### Computed distance to the site's neighbours and substitution energy for point defects in crystals that contain zirconium

Below are the distance to the site's neighbours and substitution energy of 9 point defects in crystals that contain zirconium. All values come from calculations with SevenNet-0 in SevenNet.

```
crystal	crystal structure	defect	mean distance to neighbours (Å)	substitution energy (eV)
ZrHf	WC type	Nb-doped, +2% biaxial strain in the (0001) plane, cell of 36 atoms	3.1679	0.35
Zr5CuPb3	P6_3/mcm	Ni-doped, cell of 36 atoms	2.7150	-0.39
ZrTa2C3	P-3m1	V-doped, cell of 24 atoms	2.2624	1.87
Zr3HfO8	I-42m	Ta-doped, cell of 24 atoms	1.9534	2.14
Zr3TiTe8	–	Bi-doped, sheet, cell of 36 atoms	2.9371	1.07
ZrAl3	I4/mmm	Ta-doped, cell of 32 atoms	2.8690	0.59
ZrHfSi2O8	I-4m2	Bi-doped, cell of 48 atoms	2.3466	8.27
ZrP2S6	P4_2/m	Sn-doped, cell of 36 atoms	2.4843	0.74
Zr3TiPt4Si4	Pm	Pd-doped, cell of 24 atoms	2.8276	0.45
```

The highest substitution energy in the table belongs to Bi-doped ZrHfSi2O8 (8.27 eV), the lowest to Ni-doped Zr5CuPb3 (-0.39 eV). Taken over the whole table, a smaller distance to the site's neighbours is mostly found together with a higher substitution energy. An exception is Bi-doped Zr3TiTe8 against Ni-doped Zr5CuPb3: Bi-doped Zr3TiTe8 has the higher substitution energy of the two (1.07 eV against -0.39 eV), yet its distance to the site's neighbours of 2.9371 Å is larger than that of Ni-doped Zr5CuPb3 (2.7150 Å). Here every defect is neutral, and atoms are exchanged with the pure elements when the energies are computed.